**Calculated band gap and electron affinity of films that contain lithium**

Here is what I got for 10 films that contain lithium. The table lists their band gap and electron affinity, all calculated with PBE+D3 in CP2K. The crystal structures come from a prior PBE relaxation.

| crystal | crystal structure | film | band gap (eV) | electron affinity (eV) |
|---|---|---|---|---|
| Li2O(111) | antifluorite | 21.4 Å | 3.35 | 0.778 |
| Cs2LiCl3(110) | Cmcm | 8.4 Å | 4.31 | 0.913 |
| CsLiBr2(100) | P4/nmm | 15.7 Å | 4.18 | 1.829 |
| LiMgH3(11-20) | R3c | 5.0 Å | 3.13 | 2.227 |
| LiCuO(110) | I4/mmm | 12.0 Å | 1.52 | 2.413 |
| Na3Li3Sb2(11-20) | P3m1 | 12.7 Å | 0.76 | 2.801 |
| Li3P(11-20) | P6_3/mmc | 8.5 Å | 1.01 | 3.087 |
| NaLiAl2S4(11-20) | P3m1 | 9.6 Å | 2.23 | 3.602 |
| Li4SiGeS6(010) | Cm | 11.8 Å | 2.41 | 3.641 |
| LiGaAsI(11-20) | R3m | 8.3 Å | 1.37 | 3.720 |

The band gap ranges from 0.76 eV for Na3Li3Sb2(11-20) up to 4.31 eV for Cs2LiCl3(110). As a rough trend, the entries with a larger electron affinity have a smaller band gap. One case that doesn't fit is Li4SiGeS6(010) compared with Na3Li3Sb2(11-20). The electron affinity of Li4SiGeS6(010) is 3.641 eV and that of Na3Li3Sb2(11-20) is 2.801 eV, but the band gap of Li4SiGeS6(010) (2.41 eV) is larger than the 0.76 eV of Na3Li3Sb2(11-20).